## Density of states near the Fermi level and volume per atom for a set of crystals that contain molybdenum

In the table below, 11 crystals that contain molybdenum are listed together with their density of states near the Fermi level and volume per atom, which were calculated with MS-PBEl using VASP. The mean atomic mass is included for reference. It is obtained from the formula, not from the calculations.

```
crystal           mean atomic mass (u)  DOS within 0.2 eV of the Fermi level (states/eV per atom)  volume per atom (Å³)
Ba2WMoO6 (Fm-3m)                 65.04                                                      0.170                 13.70
ZrMoN2 (P-6m2)                   53.80                                                      0.441                 10.97
VMo2N3 (R32)                     47.48                                                      0.513                  9.62
HfNb2MoC4 (C2/m)                 63.54                                                      0.410                 11.23
TaMo5 (P4/mmm)                  110.12                                                      0.533                 15.90
MoO2 (P4_2/mnm)                  42.65                                                      0.197                 11.61
HfTiMo2N2 (Pm)                   74.38                                                      0.430                 12.72
WMoN2 (P3m1)                     76.95                                                      0.650                 11.71
PtMo (Pmma)                     145.52                                                      0.657                 14.92
TiMoSiC3 (P3m1)                  34.66                                                      0.415                 12.19
NbMo5 (P4/mmm)                   95.44                                                      0.554                 15.92
```

- For most entries, a larger volume per atom is accompanied by a higher mean atomic mass.
- This does not hold for TiMoSiC3 and ZrMoN2. The volume per atom of TiMoSiC3 is larger (12.19 Å³ against 10.97 Å³), but its mean atomic mass is lower (34.66 u against 53.80 u).
- Of the crystals listed, NbMo5 has the largest volume per atom, at 15.92 Å³, and VMo2N3 the smallest, at 9.62 Å³.